# Calculated values of ionisation energy, electron affinity and band gap across films that contain silicon

The table below lists the calculated ionisation energy, electron affinity and band gap of 7 films that contain silicon. All values were obtained with vdW-DF-cx in SIESTA 5.4.2. All structures had previously been relaxed with PBEsol, a different method from the one used for the properties.

| crystal | crystal structure | film | ionisation energy (eV) | electron affinity (eV) | band gap (eV) |
|---|---|---|---|---|---|
| Hf2TiSi3C6(11-20) | – | 10 Å, Ti at the surface | 3.85 | 3.308 | 0.542 |
| HfSiC2(11-20) | – | 10 Å, Hf at the surface | 3.52 | 2.740 | 0.784 |
| SiO2(0001) | P3_221 | 5.5 Å | 8.39 | 4.891 | 3.495 |
| La2Si3N4O3(100) | P-42_1m | 7.8 Å | 3.77 | 2.033 | 1.736 |
| SiGeO4(110) | C222_1 | 5.0 Å | 8.42 | 4.000 | 4.423 |
| Si3N4(0001) | P6_3/m | 4.4 Å | 5.83 | 4.618 | 1.214 |
| HfSiO4(110) | F-43m | 8.7 Å | 5.67 | 4.845 | 0.825 |

Among these crystals, SiO2(0001) has the largest electron affinity at 4.891 eV, while La2Si3N4O3(100) has the smallest at 2.033 eV. There is a broad tendency for the electron affinity to be larger in crystals whose ionisation energy is higher. An exception is SiGeO4(110): its ionisation energy is higher than that of HfSiO4(110) (8.42 eV against 5.67 eV), yet its electron affinity is smaller (4.000 eV against 4.845 eV).